For 16 crystals of three elements, we calculated the minimum direct gaps with rev-vdW-DF2, using VASP 6.6.1. The results are collected in the table below. Before the calculations reported here, each structure was relaxed with rVV10. The mean atomic mass is not produced by the calculations but is fixed by the formula.

| crystal | structure | minimum direct gap (eV) | mean atomic mass (u) |
|---|---|---|---|
| AlBN2 | P-6m2 | 2.417 | 16 |
| AlB2N3 | Amm2 | 2.446 | 15 |
| SnPb3O4 | I4mm | 1.794 | 101 |
| Sc2PbTe4 | R-3m | 0.974 | 115 |
| GeBi2Te4 | R-3m | 0.515 | 143 |
| GeSnS2 | Pmc2_1 | 1.341 | 64 |
| Mo3Te5Se | R3 | 0.313 | 112 |
| W2MoS6 | Cm | 1.508 | 73 |
| Sc2SnTe4 | R-3m | 0.761 | 103 |
| WMoO6 | Pm | 2.359 | 47 |
| Sc2GeTe4 | R-3m | 1.039 | 96 |
| WMo3O12 | Pm | 2.323 | 41 |
| H9C11O | P-1 | 1.974 | 7 |
| Y2Ge2O5 | P-3m1 | 0.950 | 45 |
| Lu2Ge2O5 | P-3m1 | 0.940 | 64 |
| Ga4TeSe3 | P3m1 | 0.174 | 80 |

The minimum direct gap and the mean atomic mass largely run against each other here: a larger minimum direct gap usually comes with a lower mean atomic mass. The trend does not hold for SnPb3O4 and Y2Ge2O5. Although the minimum direct gap of SnPb3O4 is larger (1.794 eV versus 0.950 eV), its mean atomic mass (101 u) is higher than that of Y2Ge2O5 (45 u). Another case runs against the tendency as well. Although the minimum direct gap of Sc2PbTe4 (0.974 eV) is larger than that of Ga4TeSe3 (0.174 eV), the mean atomic mass of Sc2PbTe4 is higher than that of Ga4TeSe3, with 115 u against 80 u. Going down the group in the series Sc2GeTe4 1.039 eV, Sc2SnTe4 0.761 eV, Sc2PbTe4 0.974 eV, the minimum direct gap does not change in one direction throughout.